### Volume per atom, transverse speed of sound, shear modulus and Poisson's ratio across crystals that contain hafnium

For 15 crystals that contain hafnium, volume per atom, transverse speed of sound, shear modulus and Poisson's ratio were calculated with MACE-MPA-0, using MACE. The results are tabulated below.

| crystal | structure | volume per atom (Å³) | transverse speed of sound (km/s) | shear modulus (GPa) | Poisson's ratio |
|---|---|---|---|---|---|
| HfPd | CsCl type | 18.4 | 1.6 | 33 | 0.3880 |
| KHf2AlO6 | Amm2 | 18.4 | 2.3 | 25 | 0.3139 |
| ZrHfPdP | P2_1/m | 17.6 | 2.3 | 52 | 0.3472 |
| HfMoS3 | P2_1/m | 18.1 | 2.8 | 52 | 0.2539 |
| MgHf2O5 | Cmcm | 13.6 | 3.0 | 63 | 0.2958 |
| HfCr3N4 | Cmmm | 9.5 | 3.0 | 78 | 0.3335 |
| HfWO5 | Pmn2_1 | 14.7 | 3.1 | 67 | 0.3285 |
| HfTiAlCuO6 | R3 | 10.6 | 3.2 | 65 | 0.3318 |
| ZrHfGe2O8 | I-4m2 | 12.0 | 3.5 | 77 | 0.3252 |
| Hf4CN3 | Pm-3m | 11.7 | 3.6 | 175 | 0.2571 |
| BaSrHfGeO6 | F-43m | 13.1 | 3.7 | 99 | 0.2432 |
| ZrHfSiGeO8 | I-4 | 10.4 | 3.7 | 91 | 0.3166 |
| ZrHfN2 | Fdd2 | 11.9 | 3.8 | 148 | 0.2526 |
| Zr3HfN4 | Pm-3m | 12.1 | 3.8 | 125 | 0.2917 |
| HfAl2SnO6 | P4/mmm | 10.4 | 4.0 | 114 | 0.2532 |

Compare ZrHfGe2O8 and ZrHfN2: volume per atom nearly equal at 12.0 Å³ and 11.9 Å³, shear modulus well apart at 77 GPa and 148 GPa. A larger volume per atom generally goes with a lower shear modulus, though not in every case. Compare BaSrHfGeO6 and HfTiAlCuO6: volume per atom is 13.1 Å³ and 10.6 Å³, shear modulus is 99 GPa and 65 GPa. So BaSrHfGeO6 has the larger volume per atom but the higher shear modulus. Comparing ZrHfN2 with HfCr3N4 gives a further exception. With 11.9 Å³, the volume per atom of ZrHfN2 is larger than the 9.5 Å³ of HfCr3N4, but the shear modulus of ZrHfN2 is higher: 148 GPa versus 78 GPa. For the 4 crystals that contain nitrogen, the mean volume per atom comes to 11.3 Å³. The other crystals give 14.3 Å³.

Some of these crystals exist only on paper. The calculations do not show which of them can be made.